### Sheets that contain hafnium compared by electron affinity and ionisation energy

Calculated values of electron affinity and ionisation energy for 7 sheets that contain hafnium follow. All runs used HSEsol in VASP 6.6.1. Crystal structures come from a prior relaxation with PBE.

| crystal | electron affinity (eV) | ionisation energy (eV) |
|---|---|---|
| ZrHfSn4S12 | 5.5 | 7.350 |
| ZrHf2TiS8 | 5.4 | 6.848 |
| ZrHfSe2S2 | 5.2 | 6.374 |
| ZrHfSeS5 | 4.6 | 6.362 |
| Hf2Se3S | 4.9 | 6.276 |
| HfTeSe | 4.7 | 5.081 |
| HfTe2 | 4.8 | 4.838 |

ZrHfSn4S12 has the highest ionisation energy in the table (7.350 eV), and HfTe2 has the lowest (4.838 eV). The ionisation energy tends to be higher where the electron affinity is larger. One exception: HfTe2 has a larger electron affinity than ZrHfSeS5 (4.8 eV against 4.6 eV), while its ionisation energy is lower (4.838 eV against 6.362 eV). The 4 crystals that contain zirconium have a mean ionisation energy of 6.733 eV, the others one of 5.398 eV.